**Young's modulus, formation energy, minimum optical phonon frequency and elastic constant C12 computed for crystals of space group P-3m1**

Here are 10 crystals of space group P-3m1. For each I give the Young's modulus, formation energy, minimum optical phonon frequency and elastic constant C12 as I calculated them at the MACE-MPA-0 level with MACE.

```
crystal     Young's modulus (GPa)  formation energy (eV/atom)  min. optical phonon at Γ (cm⁻¹)  C12 (GPa)
CuAu3Sn4                       47                     -0.1513                            36.05         68
Sc3GaCu4O8                    121                     -2.2350                            30.14         79
TiVN2                         364                     -1.2526                           159.30        183
NbCrMo2N4                     448                     -0.5629                           114.65        262
Ti4In2CN                      205                     -0.9085                            62.81         95
RuMoN2                        303                      0.1004                          -183.64        256
Sr3TiNb2O9                    216                     -3.0468                            64.64        110
Ba3HfTi2O9                    247                     -3.3185                          -152.41         99
Mg2GeO4                       146                     -2.4295                           122.03         73
VMnAs2                        117                     -0.3330                           175.62         13
```

There is a loose tendency for crystals with a higher elastic constant C12 to have a higher Young's modulus too. I'd point out CuAu3Sn4 and VMnAs2 as a counterexample. CuAu3Sn4 has an elastic constant C12 of 68 GPa and VMnAs2 one of 13 GPa, while their Young's moduli are 47 GPa and 117 GPa, so the Young's modulus of CuAu3Sn4 is lower. Split by whether they contain nitrogen, the crystals give mean elastic constants C12 of 199 GPa (those 4) and 74 GPa (the rest).

A quick word on the phonon frequencies in the table: where a value is negative, it stands for an imaginary frequency, and that tells us the structure isn't stable as it stands.